**Calculated degree of spin polarisation near the Fermi level, maximum atomic spin moment and density of states near the Fermi level of crystals that contain lanthanum**

Here we collect 7 crystals that contain lanthanum and their degree of spin polarisation near the Fermi level, maximum atomic spin moment and density of states near the Fermi level. Every value was calculated with optB88-vdW, using VASP 6.6.1. We relaxed the structures with PBE first and then ran the calculations on them.

| crystal | structure | degree of spin polarisation (%) | max. spin moment of an atom (μB) | DOS within 0.2 eV of the Fermi level (states/eV per atom) |
|---|---|---|---|---|
| KLaRu2O6 | P4/mmm | 8.9 | 0.23 | 0.74 |
| NaLaRu2O6 | P4/mmm | 9.7 | 0.28 | 0.73 |
| LiLaRu2O6 | P4/mmm | 12.3 | 0.37 | 0.72 |
| NaLaRu2O6 | I-42m | 25.5 | 1.16 | 0.60 |
| CaLaFe2O6 | Fm-3m | 56.0 | 2.63 | 0.37 |
| LaYFe2O6 | P4/mmm | 70.8 | 2.41 | 0.55 |
| La2AlRuO6 | C2/m | 91.0 | 0.73 | 0.47 |

In terms of density of states near the Fermi level, CaLaFe2O6 sits at the low end with 0.37 states/eV per atom and KLaRu2O6 at the high end with 0.74 states/eV per atom. On the whole, the degree of spin polarisation near the Fermi level and the density of states near the Fermi level move in opposite directions: a higher degree of spin polarisation near the Fermi level tends to come with a lower density of states near the Fermi level. LaYFe2O6 and CaLaFe2O6 do not follow this. The degree of spin polarisation near the Fermi level of LaYFe2O6 is higher (70.8 % versus 56.0 %), but its density of states near the Fermi level of 0.55 states/eV per atom is higher than the 0.37 states/eV per atom of CaLaFe2O6. Here is a series where one element moves down its group: LiLaRu2O6 0.72 states/eV per atom, NaLaRu2O6 (P4/mmm) 0.73 states/eV per atom, KLaRu2O6 0.74 states/eV per atom. The density of states near the Fermi level rises at every step.

Whether all of these crystals can be made is not something these calculations show, and a few of them exist only on paper.